# Crystals of three elements: mean nearest-neighbour distance and density

This table holds calculated mean nearest-neighbour distance and density for 11 crystals of three elements. The calculations used PET-OMat-S as implemented in UPET. Unlike the other columns, the mean atomic mass follows directly from the formula.

```
crystal   structure  mean atomic mass (u)  mean nearest-neighbour distance (Å)  density (g/cm³)
Ta2AlC         R-3m                 100.2                               2.3608            11.28
NdPtSn        P-62m                 152.7                               2.9442            10.87
Mn2Hg2N        Cmmm                 105.0                               2.3501             9.52
Fe2CoPd         R3m                  69.3                               2.5169             9.09
FeCo2Ni4       R-3m                  58.4                               2.4756             8.89
MnZnSe2       P-3m1                  69.6                               2.7054             5.82
GaCuO2       Cmc2_1                  41.3                               1.8914             5.71
ScGaN2       P4/nmm                  35.7                               2.0751             5.50
LiInSe2        R-3m                  69.9                               2.8009             5.23
ScInN2       Pmc2_1                  46.9                               2.1302             5.09
ZrSiO4        F-43m                  30.6                               1.6886             2.14
```

Where the mean nearest-neighbour distance is larger, the mean atomic mass is usually higher too. Compare Fe2CoPd and Mn2Hg2N: mean nearest-neighbour distance 2.5169 Å against 2.3501 Å, mean atomic mass 69.3 u against 105.0 u. Despite the larger mean nearest-neighbour distance, Fe2CoPd has the lower mean atomic mass. The largest mean nearest-neighbour distance belongs to NdPtSn, at 2.9442 Å. The smallest mean nearest-neighbour distance belongs to ZrSiO4, at 1.6886 Å.